The table below lists 6 films that contain zinc with their electron affinity and band gap. All values were calculated with LDA in GPAW 26.7.0. All structures used here were first relaxed with HSE06.

| crystal | crystal structure | film | electron affinity (eV) | band gap (eV) |
|---|---|---|---|---|
| Ba3ZnN2O(110) | P4/mmm | 14.4 Å | 2.47 | 0.233 |
| ZnAlSbTe(11-20) | R3m | 4.3 Å | 3.53 | 1.850 |
| ZnMoO4(001) | P2/c | 7.3 Å | 5.58 | 2.193 |
| Zn2BeTeSe2(11-20) | P3m1 | 9.9 Å | 4.03 | 1.742 |
| SrZnAsF(100) | P4/nmm | 8.1 Å | 2.93 | 0.894 |
| ZnAlPS(11-20) | R3m | 5.7 Å | 4.66 | 1.143 |

On the whole, a larger band gap goes with a larger electron affinity in this table. Expect some exceptions. Compare ZnAlSbTe(11-20) with ZnAlPS(11-20): ZnAlSbTe(11-20) has a larger band gap (1.850 eV versus 1.143 eV), and still its electron affinity of 3.53 eV is smaller than the 4.66 eV of ZnAlPS(11-20). ZnMoO4(001) comes out on top in band gap, at 2.193 eV, while Ba3ZnN2O(110) sits at the bottom with 0.233 eV.